# Crystals of two elements, volume per atom and density from calculation

We report calculated volume per atom and density for 8 crystals of two elements. Calculations used PBE in JDFTx. Mean atomic mass is determined by the formula and was not computed.

```
crystal            volume per atom (Å³)  density (g/cm³)  mean atomic mass (u)
MgB2 (P6/mmm)                      9.56              2.7                 15.31
NaCl (CsCl type)                  21.48              2.3                 29.22
CuO (WC type)                      9.66              6.8                 39.77
MoS2 (P6_3/mmc)                   20.10              4.4                 53.36
TaC (rock salt)                   11.20             14.3                 96.48
WC (WC type)                      10.53             15.4                 97.93
TiTe2 (CdI2 type)                 27.89              6.0                101.02
CsI (CsCl type)                   50.68              4.3                129.91
```

In most cases the volume per atom is larger where the mean atomic mass is higher. WC deviates from this trend: its mean atomic mass (97.93 u) exceeds that of NaCl (29.22 u), yet its volume per atom (10.53 Å³) is smaller than that of NaCl (21.48 Å³). The volume per atom of CsI, 50.68 Å³, is the maximum of the set. The minimum, 9.56 Å³, belongs to MgB2.